Mean nearest-neighbour distance, heat capacity at 300 K and minimum optical phonon frequency in crystals that contain antimony

Below are mean nearest-neighbour distance, heat capacity at 300 K and minimum optical phonon frequency for 9 crystals that contain antimony. The values come from PET-OMAD-S calculations run in UPET 0.3.1.

<table>
<tr><th>crystal</th><th>mean nearest-neighbour distance (Å)</th><th>isobaric heat capacity at 300 K (J/(K·mol of atoms))</th><th>min. optical phonon at Γ (cm⁻¹)</th></tr>
<tr><td>AlSb (wurtzite)</td><td>2.662</td><td>22.81</td><td>48.0</td></tr>
<tr><td>Ga3Sb2As (I-4m2)</td><td>2.564</td><td>23.77</td><td>53.1</td></tr>
<tr><td>BaLiSb (P6_3/mmc)</td><td>3.077</td><td>24.06</td><td>62.4</td></tr>
<tr><td>In3SbAs2 (I-4m2)</td><td>2.679</td><td>24.03</td><td>41.1</td></tr>
<tr><td>Al3SbAsP (Cm)</td><td>2.440</td><td>21.96</td><td>75.8</td></tr>
<tr><td>Al4SbAs3 (I-42m)</td><td>2.486</td><td>22.36</td><td>81.6</td></tr>
<tr><td>Sr6BiSbN2 (Fm-3m)</td><td>2.788</td><td>23.86</td><td>35.4</td></tr>
<tr><td>Al3InSb4 (R3m)</td><td>2.680</td><td>23.20</td><td>32.1</td></tr>
<tr><td>NaSbN2 (R-3m)</td><td>2.253</td><td>19.80</td><td>135.7</td></tr>
</table>

Crystals with a higher minimum optical phonon frequency mostly have a smaller mean nearest-neighbour distance. The tendency does not always hold. For BaLiSb, the minimum optical phonon frequency is higher than for In3SbAs2 (62.4 cm⁻¹ against 41.1 cm⁻¹), and still its mean nearest-neighbour distance is larger (3.077 Å against 2.679 Å).